**Table of densities of states near the Fermi level for crystals that contain germanium**

My calculations with r2SCAN in the unnamed code gave the densities of states near the Fermi level of the 13 crystals that contain germanium shown in the table. The atomic positions and cell shapes come from a relaxation that I had done before with PBEsol. I did not calculate the mean atomic mass, since it can be worked out from the chemical formula alone.

```
crystal	DOS within 0.2 eV of the Fermi level (states/eV per atom)	mean atomic mass (u)
WGeO5 (Amm2)	0.107	48.07
MoGeC2 (P3m1)	0.412	48.15
Co2Si2Ge (I4/mmm)	0.627	49.33
SiGe6C (P3m1)	0.064	59.48
HfTiSi3Ge (C2)	0.321	63.87
Ni3IrSi3Ge (Pm)	0.258	65.65
TiNbGe4 (F222)	0.321	71.88
W2MoSi5Ge (Cm)	0.075	75.19
BaAlGe (I4_1md)	0.581	78.98
GeSn4 (R-3m)	0.042	109.49
LuCdGe (P6_3mc)	0.318	120.00
Hf3Ge2 (P4/mbm)	0.598	136.15
Pt6SiGe2 (P-6)	0.187	149.31
```

I also checked whether the mean atomic mass depends on the density of states near the Fermi level, but the values in the table show no clear link.